Computed outward shift of the neighbours and maximum shift of a host atom in point defects in crystals that contain arsenic

The table lists the outward shift of the neighbours and maximum shift of a host atom of 11 point defects in crystals that contain arsenic, calculated with PBEsol in VASP 6.6.1.

```
crystal,crystal structure,defect,mean outward shift of neighbours (Å),max. shift of a host atom (Å)
ZnSiAs2,I-42d,"Zn-on-Si antisite, −1% biaxial strain in the (001) plane, cell of 32 atoms",0.0,0.10
Al4Ga2As5P,Cm,"Al vacancy (site 4 of 4), cell of 35 atoms",-0.2,0.21
GaBAsP,R3m,"Ga-on-As antisite, cell of 28 atoms",-0.1,0.30
Al5InAs6,P3m1,"In-on-Al antisite (site 4 of 5), cell of 48 atoms",0.1,0.15
In4SbAs2P,R3m,"P-on-Sb antisite, cell of 32 atoms",-0.2,0.22
AlGaAsN,P3m1,"N vacancy (next to 1 Al and 3 Ga), cell of 31 atoms",0.0,0.24
AlGa2AsP2,Imm2,"As-on-Ga antisite (next to 4 P), cell of 30 atoms",0.1,0.15
Mg3As2,P4_2/nmc,"As vacancy (site 1 of 3), cell of 39 atoms",-0.1,0.26
GaIn2SbAs2,P3m1,"In vacancy (site 4 of 4), cell of 35 atoms",-0.5,0.62
Al6AsP5,P3m1,"P vacancy (site 2 of 5), cell of 47 atoms",-0.2,0.56
AlIn4As5,Imm2,"Al-on-In antisite (site 1 of 2), cell of 30 atoms",-0.1,0.15
```

The maximum shift of a host atom and the outward shift of the neighbours broadly move in opposite directions: where the maximum shift of a host atom is larger, the outward shift of the neighbours is mostly smaller. The trend does not hold everywhere. Compared with the Al vacancy in Al4Ga2As5P, the Ga-on-As antisite in GaBAsP has a larger maximum shift of a host atom (0.30 Å against 0.21 Å), but its outward shift of the neighbours is larger (−0.1 Å against −0.2 Å). The maximum shift of a host atom ranges from 0.10 Å for the Zn-on-Si antisite in ZnSiAs2 to 0.62 Å for the In vacancy in GaIn2SbAs2.